### Band gap and effective electron mass across a set of crystals that contain aluminium

The table below lists the band gap and effective electron mass of 7 crystals that contain aluminium, all calculated with r2SCAN in VASP. Keep in mind that the geometries come from a PBEsol relaxation carried out beforehand.

```
crystal,band gap (eV),electron mass (mₑ)
AlGaIn3N5 (Cm),0.81,0.107
Al5In3Sb2As2P4 (Cm),1.02,0.167
AlInBN3 (P3m1),1.29,0.313
AlInO3 (I4/mcm),1.34,0.247
Al4AsP3 (R3m),1.64,0.326
YAlGa2N4 (P3m1),2.38,0.240
MgAl2S4 (spinel),3.00,0.386
```

- Of the crystals in the table, MgAl2S4 has the largest band gap, 3.00 eV, and AlGaIn3N5 has the smallest, 0.81 eV.
- Crystals with a larger band gap mostly have a larger effective electron mass as well, although this is a tendency rather than a strict rule.
- The tendency does not hold for YAlGa2N4 and AlInBN3. The band gap of YAlGa2N4 is larger, 2.38 eV against 1.29 eV, but its effective electron mass, 0.240 mₑ, is smaller than that of AlInBN3, 0.313 mₑ.
- Split the table into the 4 crystals that contain indium and the rest. The mean band gap is 1.11 eV in the first group and 2.34 eV in the second.